### Crystals that contain gallium and their formation energy and net spin moment per atom outside the frozen 4f shells

The table holds 12 crystals that contain gallium. It lists their formation energy and net spin moment per atom outside the frozen 4f shells. VASP 6.6.1 was used to compute these with PBE.

```
crystal,structure,formation energy (eV/atom),"net moment per atom, without frozen 4f (μB)"
Tb2Ga3Co14,R3m,-0.20,0.927
PrMn5Ga7,Cm,-0.21,0.000
PrGa9Ni3,R32,-0.43,0.000
HoGa3Co,Pm-3m,-0.49,0.026
Ho3Mn4Ga4,I-43m,-0.24,0.908
Nd3Mn4Ga4,I-43m,-0.26,0.941
TmCr5Ga7,Imm2,-0.15,0.000
Sm3Ga2Fe6,Im-3m,-0.14,1.006
Sm2Ga3Fe14C2,C2/m,-0.12,1.233
La2Sm3Ga2Fe3,I2_13,-0.14,0.000
Er4Ga12Fe,Im-3m,-0.51,0.079
Dy3GaCoSe7,P6_3,-1.55,0.083
```

In this table, the formation energy and the net spin moment per atom outside the frozen 4f shells show no clear relation. 3 crystals contain cobalt. Their mean formation energy is -0.75 eV/atom. The mean for the others is -0.24 eV/atom. Of all crystals here, Sm2Ga3Fe14C2 has the highest formation energy. Its value is -0.12 eV/atom. The lowest formation energy is that of Dy3GaCoSe7, at -1.55 eV/atom. Some of these crystals exist only on paper. Whether all of them can be made is not shown by such calculations.